Listed below are 12 crystals that contain selenium together with their formation energy and elastic constant C33, as obtained from calculations with PET-OMat-S in UPET. Mean atomic masses are also listed. They follow from the formula of each crystal rather than from the calculations.

```
crystal            formation energy (eV/atom)  mean atomic mass (u)  C33 (GPa)
Cu5SeS4 (R3m)                           -0.17                 52.49        123
Zn3SeS2 (P3m1)                          -0.77                 56.54        123
Zn5CdSe2S4 (P3m1)                       -0.74                 60.46        117
Sn4SeS7 (R3m)                           -0.38                 64.85         85
Zn2Cd3SeS4 (R3m)                        -0.66                 67.52        105
MgGa2Se4 (I-42m)                        -0.77                 68.52         47
CrAgSe2 (R-3m)                          -0.30                 79.45         84
FeNiTeSe (P-6m2)                        -0.07                 80.28        101
BeAg2SnSe4 (I-4)                        -0.38                 82.42         59
CuSbSe2 (R3m)                           -0.03                 85.81         71
Sn5Se4S (R-3m)                          -0.44                 94.15         64
MnCd4Te4Se (R3m)                        -0.42                109.39         62
```

As a rule, though not without exceptions, a higher mean atomic mass is accompanied by a lower elastic constant C33. A counterexample is provided by CuSbSe2 and MgGa2Se4. The former has the higher mean atomic mass, 85.81 u as opposed to 68.52 u, but the higher elastic constant C33, 71 GPa as opposed to 47 GPa.